Calculated density and elastic constant C44 of crystals of space group I4/mmm that contain oxygen

We calculated the density and elastic constant C44 of 8 crystals of space group I4/mmm that contain oxygen with SevenNet-l3i5 as implemented in SevenNet, and the table that follows reports the values obtained.

```
crystal     density (g/cm³)  C44 (GPa)
La2ScO2                 4.2         14
Mg5Zn2O7                4.4        101
Mg3Cu2O5                4.9         84
Ba5Se4O                 4.9         13
La2AsO2                 6.1         19
Ce2CuO4                 7.2         19
Sc2Pb3O5F2              7.4         13
Hf2TiN2O               11.2         50
```

Comparing the elastic constant C44 with the density, we find no consistent pattern in these data. The calculated density reaches its largest value for Hf2TiN2O, namely 11.2 g/cm³, and its smallest for La2ScO2, namely 4.2 g/cm³.